This entry collects band gaps of 12 crystals of space group P6_3/mmc that contain oxygen. We calculated everything with LDA (VWN), using FLEUR. Before these calculations, all structures had been relaxed with PBEsol. The column for mean atomic mass is just taken from the formula, no calculation involved.

| crystal | band gap (eV) | mean atomic mass (u) |
|---|---|---|
| ScGaO3 | 2.79 | 33 |
| ScAlO3 | 2.72 | 24 |
| LuGaO3 | 2.35 | 59 |
| CuScO2 | 2.34 | 35 |
| AlCuO2 | 2.01 | 31 |
| LiNbO2 | 1.65 | 33 |
| GaInO3 | 1.47 | 47 |
| GaBiO3 | 1.34 | 65 |
| GaCuO2 | 0.99 | 41 |
| InCuO2 | 0.36 | 53 |
| InAgO2 | 0.28 | 64 |
| TlCuO2 | 0.00 | 75 |

The band gap runs from 0.00 eV for TlCuO2 up to 2.79 eV for ScGaO3. On the whole, crystals with a larger band gap have a lower mean atomic mass, though not every pair follows this. LuGaO3 and LiNbO2 don't fit this. The band gap of LuGaO3 is larger (2.35 eV vs. 1.65 eV), but its mean atomic mass of 59 u is higher than the 33 u of LiNbO2. Mean band gap: 2.62 eV for the 3 crystals that contain scandium, 1.16 eV for all others. For LuGaO3 and CuScO2 the band gap is close, 2.35 eV against 2.34 eV. The mean atomic mass is not: 59 u against 35 u. Down the group the band gap goes down step by step, as AlCuO2 2.01 eV, GaCuO2 0.99 eV, InCuO2 0.36 eV, TlCuO2 0.00 eV shows. With LDA (VWN), calculated band gaps usually come out smaller than the measured values.